Calculated linear thermal expansion coefficient at 300 K, mean nearest-neighbour distance, longitudinal speed of sound and elastic constant C44 for elemental crystals

The linear thermal expansion coefficient at 300 K, mean nearest-neighbour distance, longitudinal speed of sound and elastic constant C44 below were calculated for 21 elemental crystals with PET-OMAD-S, using UPET.

| crystal | structure | linear thermal expansion at 300 K (×10⁻⁶/K) | mean nearest-neighbour distance (Å) | longitudinal speed of sound (km/s) | C44 (GPa) |
|---|---|---|---|---|---|
| Na | hcp | 50.1 | 3.7167 | 3.34 | 2.7 |
| Pb | fcc | 31.7 | 3.4899 | 2.08 | 12.6 |
| Sr | hcp | 23.2 | 4.1905 | 2.67 | 6.0 |
| Ca | fcc | 21.0 | 3.8546 | 4.19 | 15.0 |
| Ag | fcc | 17.0 | 2.8635 | 3.93 | 53.4 |
| Au | fcc | 16.7 | 2.8827 | 3.09 | 22.6 |
| Be | hcp | 12.8 | 2.2018 | 12.47 | 147.9 |
| Ag | hcp | 12.4 | 2.8536 | 3.97 | 35.3 |
| Y | fcc | 12.2 | 3.5179 | 3.75 | 30.4 |
| Fe | fcc | 11.1 | 2.4069 | 7.74 | 243.5 |
| Sb | R-3m | 10.8 | 2.9266 | 3.25 | 31.5 |
| Pt | fcc | 9.5 | 2.7681 | 3.83 | 53.6 |
| Tc | hcp | 8.3 | 2.6878 | 5.97 | 114.2 |
| Rh | fcc | 8.3 | 2.6713 | 6.36 | 200.7 |
| Nb | bcc | 8.3 | 2.8350 | 4.49 | 15.7 |
| Ru | fcc | 7.4 | 2.6642 | 6.91 | 237.5 |
| Ir | fcc | 7.0 | 2.7075 | 5.68 | 293.4 |
| Zr | hcp | 6.7 | 3.1484 | 4.32 | 25.1 |
| Tc | fcc | 6.7 | 2.7104 | 5.87 | 134.1 |
| Y | hcp | 6.6 | 3.4800 | 3.71 | 21.3 |
| Mo | bcc | 5.5 | 2.7107 | 6.06 | 75.3 |

Of all entries, Be has the highest longitudinal speed of sound (12.47 km/s) and Pb the lowest longitudinal speed of sound (2.08 km/s). Where the mean nearest-neighbour distance is larger, the longitudinal speed of sound is usually lower. Compare Ca and Au: the mean nearest-neighbour distance of Ca is larger (3.8546 Å against 2.8827 Å), but its longitudinal speed of sound is higher (4.19 km/s against 3.09 km/s).